Here we turn to 12 crystals that contain indium. Their band gap and formation energy, as calculated with PBE in Quantum ESPRESSO 7.5, are listed in the table that follows. The column for the mean atomic mass requires no calculation, as it is given by the formula of each crystal.

```
crystal       structure  band gap (eV)  formation energy (eV/atom)  mean atomic mass (u)
InAu2          P6_3/mmc          0.000                       -0.10                   170
InAuPd2           P-3m1          0.000                       -0.20                   131
In3BiAs3P          Amm2          0.000                       -0.06                   101
ZnIn2            I4/mcm          0.000                        0.03                    98
AlInBiSb            R3m          0.000                       -0.04                   118
AlGaIn2S6         P-6m2          0.173                       -0.60                    52
InAg7O4            P2/m          0.406                       -0.16                    78
In4SiGe3O14        R-3m          1.200                       -1.72                    42
Sc3Al4InN8         R-3m          1.443                       -1.18                    29
Sc5AlIn2N8         P3m1          1.536                       -1.17                    37
Mg2Al2GaInO8         Pm          2.657                       -2.41                    30
YSc3In4O12           R3          2.703                       -2.51                    44
```

Averaging over the 3 crystals that contain scandium, we obtain a band gap of 1.894 eV, whereas the rest of the table gives 0.493 eV. In most cases, a crystal with a higher formation energy has a smaller band gap, though this should be read as a tendency rather than a strict rule. The tendency does not hold for Sc5AlIn2N8 and In4SiGe3O14. With a higher formation energy (-1.17 eV/atom against -1.72 eV/atom), Sc5AlIn2N8 still has a larger band gap (1.536 eV against 1.200 eV).

We should keep in mind that such calculations say nothing about whether every one of these crystals can be made. Some of them are known only on paper.